For 8 crystals of space group Immm we collect here the formation energy, net spin moment per atom outside the frozen 4f shells and volume per atom, obtained from calculations with PBE in VASP 6.6.1.

```json
[
  {"crystal": "ErFe10Si2", "formation energy (eV/atom)": -0.25, "net moment per atom, without frozen 4f (μB)": 1.5, "volume per atom (Å³)": 12.52},
  {"crystal": "HoAl6Fe2Ni4", "formation energy (eV/atom)": -0.48, "net moment per atom, without frozen 4f (μB)": 0.0, "volume per atom (Å³)": 13.80},
  {"crystal": "DyEr2Al8Co3", "formation energy (eV/atom)": -0.46, "net moment per atom, without frozen 4f (μB)": 0.0, "volume per atom (Å³)": 17.53},
  {"crystal": "Tb3Fe2Pd2Pb4", "formation energy (eV/atom)": -0.16, "net moment per atom, without frozen 4f (μB)": 0.4, "volume per atom (Å³)": 23.00},
  {"crystal": "Dy3Co4Sn4", "formation energy (eV/atom)": -0.36, "net moment per atom, without frozen 4f (μB)": 0.4, "volume per atom (Å³)": 20.07},
  {"crystal": "NdTi2Co10", "formation energy (eV/atom)": -0.12, "net moment per atom, without frozen 4f (μB)": 0.8, "volume per atom (Å³)": 12.95},
  {"crystal": "NdV2Fe10", "formation energy (eV/atom)": -0.03, "net moment per atom, without frozen 4f (μB)": 1.3, "volume per atom (Å³)": 13.15},
  {"crystal": "Tb3Fe4Pb4", "formation energy (eV/atom)": -0.01, "net moment per atom, without frozen 4f (μB)": 0.9, "volume per atom (Å³)": 22.25}
]
```

As a rule, crystals with a higher formation energy also tend to have a larger net spin moment per atom outside the frozen 4f shells, though the tendency is not strict. A counterexample is provided by NdTi2Co10 and ErFe10Si2. With a formation energy of -0.12 eV/atom, NdTi2Co10 lies above ErFe10Si2 at -0.25 eV/atom, but its net spin moment per atom outside the frozen 4f shells, at 0.8 μB, is smaller than the 1.5 μB found for ErFe10Si2.